This table gives calculated values of the band gap and effective hole mass for 6 crystals of space group Pmn2_1 that contain oxygen, obtained with PBE in SIESTA. The mean atomic masses are determined by the formulas, not by the calculations.

| crystal | band gap (eV) | hole mass (mₑ) | mean atomic mass (u) |
|---|---|---|---|
| AlHO2 | 5.75 | 1.129 | 15 |
| NbBiO4 | 3.23 | 1.357 | 61 |
| NbAsO4 | 2.78 | 1.541 | 39 |
| MgZnO2 | 1.91 | 0.841 | 30 |
| NbVO5 | 1.76 | 2.310 | 32 |
| ZrMoO5 | 0.86 | 3.468 | 38 |

There is a general tendency for the band gap to be smaller where the effective hole mass is larger. Compare NbBiO4 (effective hole mass 1.357 mₑ, band gap 3.23 eV) with MgZnO2 (effective hole mass 0.841 mₑ, band gap 1.91 eV). The effective hole mass is larger for NbBiO4, but the band gap is larger, contrary to the tendency.